**Calculated density and volume per atom of crystals of two elements**

For 18 crystals of two elements, the density and volume per atom were calculated with VASP at the PBE level. The results are given in the table. The mean atomic mass is not a result of the calculations but follows directly from the chemical formula.

<table>
<tr><th>crystal</th><th>structure</th><th>density (g/cm³)</th><th>mean atomic mass (u)</th><th>volume per atom (Å³)</th></tr>
<tr><td>GaIr2</td><td>fluorite</td><td>15.39</td><td>151</td><td>16.3</td></tr>
<tr><td>NbCu2</td><td>cubic Laves</td><td>8.74</td><td>73</td><td>13.9</td></tr>
<tr><td>RhH2</td><td>rutile</td><td>7.68</td><td>35</td><td>7.6</td></tr>
<tr><td>ZnSe3</td><td>Im-3m</td><td>5.97</td><td>76</td><td>21.0</td></tr>
<tr><td>RuSi3</td><td>Cu3Au type</td><td>5.70</td><td>46</td><td>13.5</td></tr>
<tr><td>SbP</td><td>rock salt</td><td>5.68</td><td>76</td><td>22.3</td></tr>
<tr><td>GaAs4</td><td>Im-3m</td><td>5.49</td><td>74</td><td>22.3</td></tr>
<tr><td>AlFe</td><td>Cccm</td><td>5.08</td><td>41</td><td>13.5</td></tr>
<tr><td>BeTe6</td><td>P-42m</td><td>5.06</td><td>111</td><td>36.3</td></tr>
<tr><td>Ti4C3</td><td>Pm-3m</td><td>4.72</td><td>33</td><td>11.4</td></tr>
<tr><td>Cr3B4</td><td>F-43m</td><td>4.30</td><td>28</td><td>11.0</td></tr>
<tr><td>TeS2</td><td>CdI2 type</td><td>3.78</td><td>64</td><td>28.1</td></tr>
<tr><td>Si5Se</td><td>F-43m</td><td>3.70</td><td>37</td><td>16.4</td></tr>
<tr><td>Si4Ge</td><td>P6/mmm</td><td>3.54</td><td>37</td><td>17.4</td></tr>
<tr><td>Sr3O</td><td>Cu3Au type</td><td>3.19</td><td>70</td><td>36.3</td></tr>
<tr><td>AlO2</td><td>Pn-3m</td><td>2.88</td><td>20</td><td>11.3</td></tr>
<tr><td>SiB5</td><td>P-3m1</td><td>2.63</td><td>14</td><td>8.7</td></tr>
<tr><td>B5N</td><td>P-6m2</td><td>2.48</td><td>11</td><td>7.6</td></tr>
</table>

The mean atomic mass and the volume per atom are found to rise together in most cases. Not every pair fits. For GaIr2 the mean atomic mass is 151 u and the volume per atom is 16.3 Å³. For TeS2 they are 64 u and 28.1 Å³. The volume per atom of GaIr2 is smaller, although its mean atomic mass is higher. The mean volume per atom is 9.1 Å³ for the 3 crystals that contain boron and 19.2 Å³ for those that do not.